The mean nearest-neighbour distance and band gap in this table rest on calculations with r2SCAN in VASP and cover 13 crystals of space group I-4m2.

| crystal | mean nearest-neighbour distance (Å) | band gap (eV) |
|---|---|---|
| SnSb2Te4 | 3.065 | 0.0 |
| In2SnTe4 | 2.952 | 0.0 |
| TlAuTe2 | 2.893 | 0.0 |
| Ga2InSb2P | 2.577 | 0.2 |
| In5AsP4 | 2.568 | 0.8 |
| ZnCd2Se3 | 2.564 | 1.2 |
| Al4GaSb2As3 | 2.527 | 1.0 |
| HfSnS4 | 2.512 | 1.1 |
| Ti3NiPt2Ge3 | 2.511 | 0.8 |
| AlIn2PN2 | 2.133 | 0.0 |
| KAlF4 | 1.866 | 7.5 |
| HfSi2GeO8 | 1.690 | 2.2 |
| SiO2 | 1.614 | 6.6 |

The band gap and the mean nearest-neighbour distance mostly run in opposite directions: a larger band gap usually comes with a smaller mean nearest-neighbour distance. One exception involves In5AsP4 and AlIn2PN2. The band gap of In5AsP4 (0.8 eV) exceeds that of AlIn2PN2 (0.0 eV), while its mean nearest-neighbour distance (2.568 Å) is larger than that of AlIn2PN2 (2.133 Å).